## Crystals of space group Amm2 compared by minimum direct gaps

This table holds minimum direct gaps for 6 crystals of space group Amm2. The values come from PBEsol calculations in GPAW 26.7.0 with local orbitals. The mean atomic mass is not a calculated result but follows from the formula.

| crystal | minimum direct gap (eV) | mean atomic mass (u) |
|---|---|---|
| Li5PS4Cl2 | 2.754 | 22.1 |
| ScNbPb2O6 | 2.542 | 64.8 |
| BaTiO3 | 2.412 | 46.6 |
| Ag5PS4Cl2 | 1.581 | 64.1 |
| WMoO6 | 1.177 | 47.0 |
| Cu5PS4Cl2 | 1.172 | 45.7 |

Li5PS4Cl2 has the largest minimum direct gap in the table (2.754 eV), and Cu5PS4Cl2 has the smallest (1.172 eV). Minimum direct gap and mean atomic mass show no clear relation in this table.